### Volume per atom, extinction coefficient at 193 nm and extinction coefficient at 589 nm of crystals of space group P4/mmm

This table gives 10 crystals of space group P4/mmm with their volume per atom, extinction coefficient at 193 nm and extinction coefficient at 589 nm, calculated in VASP 6.6.1 with r2SCAN. The mean atomic mass is fixed by the formula and is not a result of the runs.

| crystal | volume per atom (Å³) | mean atomic mass (u) | extinction coefficient at 193 nm | extinction coefficient at 589 nm |
|---|---|---|---|---|
| Sr2ZrTiO6 | 13.129 | 41 | 0.8 | 0.00 |
| Sr2ZrSnO6 | 13.884 | 48 | 1.0 | 0.00 |
| Ba2ZrTiO6 | 13.808 | 51 | 1.0 | 0.00 |
| Ca2ZrTiO6 | 12.776 | 32 | 1.4 | 0.00 |
| CsMg4AsN2 | 20.040 | 42 | 1.5 | 0.14 |
| Ca6SiSnO2 | 21.673 | 42 | 1.6 | 0.84 |
| ZrTiPb2O6 | 13.371 | 65 | 1.7 | 0.00 |
| TaRuPb2O6 | 12.974 | 79 | 1.8 | 0.22 |
| CoNi6Sn | 11.653 | 66 | 2.1 | 4.19 |
| FeRuSi4 | 13.319 | 45 | 2.9 | 1.72 |

Mean extinction coefficient at 589 nm: 0.15 for the 7 crystals that contain oxygen, 2.02 for the others. On the whole, extinction coefficient at 193 nm follows extinction coefficient at 589 nm: the higher the extinction coefficient at 589 nm, the higher the extinction coefficient at 193 nm, with exceptions. CsMg4AsN2 and ZrTiPb2O6 go against this: CsMg4AsN2 has the higher extinction coefficient at 589 nm (0.14 against 0.00) but the lower extinction coefficient at 193 nm (1.5 against 1.7).